### Mean nearest-neighbour distance, density of states near the Fermi level and work function for a set of films with (100) faces that contain germanium

Below are the mean nearest-neighbour distance, density of states near the Fermi level and work function of 7 films with (100) faces that contain germanium. The values come from PBEsol calculations done in the unnamed code, not from measurement.

```
crystal          crystal structure                    film  mean nearest-neighbour distance (Å)  DOS within 0.2 eV of the Fermi level (states/eV per atom)  work function (eV)
Cu2GeS3(100)                  Imm2                   5.6 Å                                 2.21                                                       0.29                 5.2
NiPtSiGe(100)               Pmn2_1                   7.0 Å                                 2.33                                                       0.47                 4.8
ThCuAgGe2(100)                   –  8 Å, Ag at the surface                                 2.58                                                       0.56                 4.4
ZrPtGe2(100)                Pmn2_1                   8.1 Å                                 2.59                                                       0.50                 4.2
BaPdSiGe2(100)                I4mm                   4.5 Å                                 2.63                                                       0.66                 3.6
Zr2TaGe2(100)               P4/mbm                  10.4 Å                                 2.66                                                       0.84                 3.9
Hf2Ge2SbAs(100)                  –  8 Å, As at the surface                                 2.72                                                       0.55                 4.2
```

At the top of the range in density of states near the Fermi level sits Zr2TaGe2(100) with 0.84 states/eV per atom, and at the bottom Cu2GeS3(100) with 0.29 states/eV per atom. As a rule, the density of states near the Fermi level tends to be lower where the work function is larger. Compare ThCuAgGe2(100) and ZrPtGe2(100): ThCuAgGe2(100) has a larger work function, 4.4 eV against 4.2 eV, and still its density of states near the Fermi level of 0.56 states/eV per atom is higher than the 0.50 states/eV per atom of ZrPtGe2(100).